Calculations with PET-OMat-S in UPET 0.3.1 give the elastic constant C44, Debye temperature, lattice parameter a and maximum zone-centre phonon frequency without LO shift of the 9 crystals with the fluorite structure listed here.

| crystal | C44 (GPa) | elastic Debye temperature (K) | a (Å) | max. phonon at Γ, no LO shift (cm⁻¹) |
|---|---|---|---|---|
| PtSn2 | 1.2 | 81.4 | 6.547 | 129 |
| CoCu2 | 15.0 | 172.8 | 5.497 | 250 |
| CuSn2 | 10.9 | 177.4 | 6.498 | 123 |
| NiCu2 | 25.7 | 233.3 | 5.463 | 264 |
| NiAs2 | 25.4 | 284.6 | 5.884 | 163 |
| CeO2 | 49.0 | 444.4 | 5.463 | 416 |
| HfO2 | 69.8 | 494.3 | 5.071 | 569 |
| NbH2 | 86.1 | 561.7 | 4.579 | 1284 |
| CoSi2 | 100.4 | 570.9 | 5.357 | 342 |

On the whole, the Debye temperature and the elastic constant C44 rise together: where the Debye temperature is higher, the elastic constant C44 is mostly higher too. The trend does not hold everywhere. Compared with CoCu2, CuSn2 has a higher Debye temperature (177.4 K against 172.8 K), but its elastic constant C44 is lower (10.9 GPa against 15.0 GPa). Among these crystals, the Debye temperature is highest for CoSi2 and lowest for PtSn2, at 570.9 K and 81.4 K respectively.